**Calculated density and lattice parameter a of crystals of space group Pm-3m that contain carbon**

The table below lists the density and lattice parameter a of 16 crystals of space group Pm-3m that contain carbon, all calculated with PET-OMAD-S in UPET 0.3.1.

```
crystal   density (g/cm³)   a (Å)
Ta3WC4               14.9  4.4173
HfTa3C4              14.3  4.4749
Hf3TaC4              13.4  4.5595
Hf4C3N               13.2  4.5805
Ta3NbC4              13.0  4.4425
Lu3TlC               11.7  4.7236
HfNb3C4               9.3  4.4869
HfV3C4                8.1  4.2651
HfTi3CN3              7.8  4.3141
TiNb3C4               7.2  4.4157
Zr3NbC4               7.0  4.6068
Y3InC                 5.7  4.8651
Y3AlC                 4.5  4.8376
Sc3GaC                4.1  4.4318
Sc3ZnC                4.0  4.4477
Sc3AlC                3.2  4.4671
```

I could not find a clear connection between the lattice parameter a and the density in these results. Although the lattice parameter a of HfTa3C4 (4.4749 Å) is very close to that of HfNb3C4 (4.4869 Å), the density is quite different: 14.3 g/cm³ against 9.3 g/cm³.